**Films with (110) faces: calculated ionisation energy, minimum direct gap and electron affinity**

The following table gives the ionisation energy, minimum direct gap and electron affinity of 13 films with (110) faces, as calculated with PBE+D4 in VASP 6.6.1. The crystal structures had been relaxed beforehand with PBEsol.

```
crystal        crystal structure                     film  ionisation energy (eV)  minimum direct gap (eV)  electron affinity (eV)
Ga5B2N7(110)                   –   11 Å, B at the surface                     6.2                      1.6                     4.9
Ga5In2N7(110)                  –  11 Å, In at the surface                     4.7                      0.2                     4.4
GaN(110)                       –  11 Å, Ga at the surface                     5.8                      1.6                     4.2
In2AsP(110)                    –    9 Å, P at the surface                     5.1                      0.9                     4.2
InAs(110)                      –   9 Å, As at the surface                     4.9                      0.9                     4.0
ZnSe(110)            zinc blende                   10.0 Å                     5.6                      1.9                     3.8
AlN(110)               rock salt                   11.5 Å                     4.5                      1.2                     3.4
MgZnO2(110)               P4/mmm                    6.4 Å                     4.4                      2.7                     3.2
Si2N2O(110)               Cmc2_1                   14.1 Å                     6.7                      3.9                     3.0
CaSO4(110)                 F-43m                   12.0 Å                     7.3                      4.8                     2.5
RbI(110)               CsCl type                   15.4 Å                     4.9                      3.2                     1.7
Rb2IBr(110)               P4/mmm                   17.7 Å                     5.7                      4.1                     1.6
RbBr(110)              CsCl type                    8.6 Å                     5.1                      3.6                     1.5
```

The minimum direct gap and the electron affinity tended to move in opposite directions: where the minimum direct gap was larger, the electron affinity was usually smaller. A comparison of Ga5B2N7(110) and InAs(110) gave a contrary result: Ga5B2N7(110) had a larger minimum direct gap (1.6 eV, against 0.9 eV for InAs(110)), but its electron affinity was larger (4.9 eV, against 4.0 eV). CaSO4(110) and RbBr(110) also departed from the tendency: the minimum direct gap of CaSO4(110) was larger (4.8 eV compared with 3.6 eV), but its electron affinity (2.5 eV) was larger than the electron affinity of RbBr(110) (1.5 eV). The minimum direct gap was largest for CaSO4(110), at 4.8 eV, and smallest for Ga5In2N7(110), at 0.2 eV.